**Lattice parameter a and formation energy for a set of crystals with the wurtzite structure**

Here we collect calculated values of the lattice parameter a and formation energy for 21 crystals with the wurtzite structure. Every value comes from PET-OMat-S calculations run in UPET.

| crystal | a (Å) | formation energy (eV/atom) |
|---|---|---|
| InSb | 4.69 | -0.113 |
| MgTe | 4.61 | -0.882 |
| AlSb | 4.40 | -0.143 |
| GeSn | 4.39 | 0.033 |
| InAs | 4.37 | -0.232 |
| MgSe | 4.26 | -1.255 |
| CdSb | 4.26 | 0.154 |
| HgS | 4.25 | -0.124 |
| CrSe | 4.09 | -0.166 |
| GaAs | 4.06 | -0.328 |
| GaP | 3.89 | -0.416 |
| ZnS | 3.85 | -0.818 |
| SnC | 3.59 | 0.743 |
| BAs | 3.39 | 0.004 |
| GeC | 3.25 | 0.373 |
| SiC | 3.09 | -0.257 |
| WAs | 3.03 | 0.406 |
| WP | 3.00 | 0.080 |
| MoN | 2.96 | -0.269 |
| WN | 2.93 | -0.172 |
| BN | 2.55 | -1.245 |

In this table there is no clear relation between the formation energy and the lattice parameter a. The highest formation energy in the table belongs to SnC, at 0.743 eV/atom, and the lowest to MgSe, at -1.255 eV/atom.